None of the numbers in this table were measured. They are the Debye temperature, shear modulus, elastic constant C44 and volume per atom of 8 crystals of space group I4/mcm, computed with SevenNet-l3i5 in SevenNet.

<table>
<tr><th>crystal</th><th>elastic Debye temperature (K)</th><th>shear modulus (GPa)</th><th>C44 (GPa)</th><th>volume per atom (Å³)</th></tr>
<tr><td>MnSi2</td><td>529</td><td>66.82</td><td>59.81</td><td>12.5</td></tr>
<tr><td>Al5Co</td><td>420</td><td>33.89</td><td>33.73</td><td>15.6</td></tr>
<tr><td>Ba3HfO5</td><td>263</td><td>28.78</td><td>33.36</td><td>19.5</td></tr>
<tr><td>Al5Ni</td><td>398</td><td>30.18</td><td>28.46</td><td>15.7</td></tr>
<tr><td>Th2Al</td><td>166</td><td>21.87</td><td>25.69</td><td>28.2</td></tr>
<tr><td>In2Ni</td><td>207</td><td>22.76</td><td>18.07</td><td>18.7</td></tr>
<tr><td>RbO3</td><td>194</td><td>6.95</td><td>5.75</td><td>20.0</td></tr>
<tr><td>FePb2</td><td>113</td><td>10.36</td><td>4.66</td><td>22.3</td></tr>
</table>

The shear modulus ranges from 6.95 GPa for RbO3 up to 66.82 GPa for MnSi2. The shear modulus and the elastic constant C44 are broadly linked, in that crystals with a higher shear modulus mostly show a higher elastic constant C44. One exception is Al5Ni. Its shear modulus of 30.18 GPa is higher than the 28.78 GPa of Ba3HfO5, but its elastic constant C44, at 28.46 GPa, is lower than that of Ba3HfO5, at 33.36 GPa.